### Computed minimum direct gap, shear modulus and transverse speed of sound for crystals that contain aluminium

The table lists minimum direct gap, shear modulus and transverse speed of sound for 9 crystals that contain aluminium. We compute all values with PBEsol in the unnamed plane-wave code.

```
crystal     structure  minimum direct gap (eV)  shear modulus (GPa)  transverse speed of sound (km/s)
Sc3AlN4          Pmmm                      0.2                164.1                               6.2
Sc3AlInN5         R3m                      1.6                131.0                               5.0
AlGa2N3          Imm2                      2.4                109.5                               4.6
Al4GaP5           R3m                      2.1                 47.0                               4.2
Al5As2P3        I-4m2                      1.4                 43.1                               3.8
Al4GaAs5          I-4                      1.6                 40.1                               3.2
Al2CuAsS2       I-4m2                      0.9                 35.9                               3.1
AlGa2In3P6       P31m                      1.0                 38.5                               3.0
AlAgHg2S4       I-42m                      0.5                 18.0                               1.7
```

We see a general tendency for a higher shear modulus to go with a higher transverse speed of sound. Compare AlGa2In3P6 with Al2CuAsS2: the shear modulus of AlGa2In3P6 is higher (38.5 GPa against 35.9 GPa), and still its transverse speed of sound is lower, at 3.0 km/s against 3.1 km/s. For the 3 entries that contain nitrogen, the mean transverse speed of sound comes to 5.3 km/s. The other entries give 3.2 km/s.